Computed formation energy and volume per atom across crystals that contain antimony

The table below lists the formation energy and volume per atom of 18 crystals that contain antimony, all calculated with r2SCAN in the unnamed code.

| crystal | formation energy (eV/atom) | volume per atom (Å³) |
|---|---|---|
| YBiSbBrO4 (I4/mmm) | -2.2033 | 16.811 |
| CsWSbO6 (Imma) | -2.1031 | 15.222 |
| La4Pt4Bi3Sb (P-43m) | -1.2005 | 27.542 |
| La2AgAuSb4 (P-4m2) | -0.8676 | 26.630 |
| NaLiSb2Se4 (P2_1/m) | -0.6982 | 25.393 |
| Zr2PdSb3 (P-4m2) | -0.6727 | 22.541 |
| Al3GaSbAs2P (Pm) | -0.4772 | 23.738 |
| LaAl2Sb2 (P-3m1) | -0.4014 | 27.196 |
| Al3In3Sb2AsP3 (P1) | -0.3997 | 26.031 |
| Ga4SbAs2P (Cm) | -0.3772 | 23.527 |
| B6SbP5 (P31m) | -0.2896 | 12.577 |
| GaIn2Sb2P (I-4m2) | -0.2450 | 29.774 |
| InAu2SnSb (P3m1) | -0.0685 | 24.462 |
| Mg6CuSb (Amm2) | -0.0232 | 21.267 |
| Hf3W3Sb2 (R32) | 0.0169 | 18.565 |
| AlSb4As3P2 (I-4m2) | 0.2311 | 28.146 |
| V4Fe4Bi3Sb (P-43m) | 0.2329 | 16.731 |
| NaSb (P6_3/mmc) | 0.2727 | 36.618 |

Within this set, the volume per atom and the formation energy do not follow each other in any clear way. Close in volume per atom (16.811 Å³ and 16.731 Å³), the crystals YBiSbBrO4 and V4Fe4Bi3Sb are far apart in formation energy, at -2.2033 eV/atom and 0.2329 eV/atom. Averaged over the 3 crystals that contain bismuth, the formation energy is -1.0570 eV/atom. For the remaining crystals the mean is -0.4068 eV/atom.